# Computed mean nearest-neighbour distance, linear thermal expansion coefficient at 300 K and Grüneisen parameter of crystals of space group P4/nmm

For 9 crystals of space group P4/nmm, the table gives the mean nearest-neighbour distance, linear thermal expansion coefficient at 300 K and Grüneisen parameter. The values come from calculations with PBEsol, carried out in VASP.

<table>
<tr><th>crystal</th><th>mean nearest-neighbour distance (Å)</th><th>linear thermal expansion at 300 K (×10⁻⁶/K)</th><th>Grüneisen parameter at 300 K</th></tr>
<tr><td>ZrAg</td><td>2.877</td><td>9.7</td><td>1.690</td></tr>
<tr><td>HfGeTe</td><td>2.828</td><td>10.1</td><td>1.659</td></tr>
<tr><td>HfAu</td><td>2.822</td><td>8.9</td><td>1.944</td></tr>
<tr><td>TaMo</td><td>2.746</td><td>5.4</td><td>1.657</td></tr>
<tr><td>HfGeSe</td><td>2.710</td><td>9.4</td><td>1.633</td></tr>
<tr><td>Mg2Ge</td><td>2.705</td><td>22.4</td><td>1.811</td></tr>
<tr><td>HfGeS</td><td>2.624</td><td>9.0</td><td>1.653</td></tr>
<tr><td>SrZnSbF</td><td>2.608</td><td>17.4</td><td>1.389</td></tr>
<tr><td>ZrSiS</td><td>2.587</td><td>7.8</td><td>1.505</td></tr>
</table>

The linear thermal expansion coefficient at 300 K does not follow the Grüneisen parameter in any evident way. The linear thermal expansion coefficient at 300 K is largest for Mg2Ge (22.4 ×10⁻⁶/K). It is smallest for TaMo (5.4 ×10⁻⁶/K). The series HfGeS 9.0 ×10⁻⁶/K, HfGeSe 9.4 ×10⁻⁶/K, HfGeTe 10.1 ×10⁻⁶/K replaces one element by its heavier homologues. Each replacement raises the linear thermal expansion coefficient at 300 K.